Electron affinity, minimum direct gap, ionisation energy and surface energy of films that contain aluminium

Here we compare 13 films that contain aluminium by their electron affinity, minimum direct gap, ionisation energy and surface energy. All values come from calculations with PBE in VASP.

\begin{tabular}{lrrrrrr}
\hline
crystal & crystal structure & film & electron affinity (eV) & minimum direct gap (eV) & ionisation energy (eV) & surface energy (J/m²) \\
\hline
ScAlN2(010) & Cm & 10.1 Å & 2.0 & 2.496 & 4.5 & 1.575 \\
Al2GaSb3(010) & Imm2 & 13.2 Å & 4.2 & 0.983 & 4.7 & 0.565 \\
AlAuO2(10-10) & P6\_3/mmc & 5.1 Å & 4.5 & 2.153 & 4.8 & 0.750 \\
AlIn4As5(010) & Cm & 8.6 Å & 4.0 & 0.958 & 5.0 & 0.469 \\
NaAlO2(010) & Pna2\_1 & 3.5 Å & 2.7 & 2.591 & 5.3 & 1.345 \\
AlIn3P4(010) & Cm & 6.2 Å & 4.6 & 0.840 & 5.4 & 0.677 \\
Al2PN(11-20) & P3m1 & 5.2 Å & 4.0 & 1.626 & 5.4 & 0.668 \\
AlGaAsN(11-20) & R3m & 3.5 Å & 3.3 & 2.187 & 5.4 & 0.107 \\
Al2In3P5(11-20) & R3m & 6.1 Å & 4.7 & 0.782 & 5.5 & 0.694 \\
Al2Ga2AsP3(11-20) & R3m & 5.9 Å & 5.0 & 0.535 & 5.5 & 0.806 \\
AlGa2P3(11-20) & P3m1 & 7.8 Å & 4.2 & 1.608 & 5.5 & 0.784 \\
AlN(110) & zinc blende & 6.2 Å & 3.3 & 2.674 & 5.7 & 2.213 \\
KAlMo2O8(10-10) & P-3m1 & 9.7 Å & 5.8 & 0.707 & 6.3 & 1.907 \\
\hline
\end{tabular}

The electron affinity ranges from 2.0 eV for ScAlN2(010) to 5.8 eV for KAlMo2O8(10-10). The minimum direct gap and the electron affinity tend to move in opposite directions: a larger minimum direct gap usually comes with a smaller electron affinity. Compare AlAuO2(10-10) with AlIn4As5(010): the minimum direct gap is 2.153 eV for AlAuO2(10-10) and 0.958 eV for AlIn4As5(010), while the electron affinity is 4.5 eV and 4.0 eV. So the crystal with the larger minimum direct gap here has the larger electron affinity. On average, the electron affinity is 3.1 eV for the 4 crystals that contain nitrogen and 4.4 eV for the rest.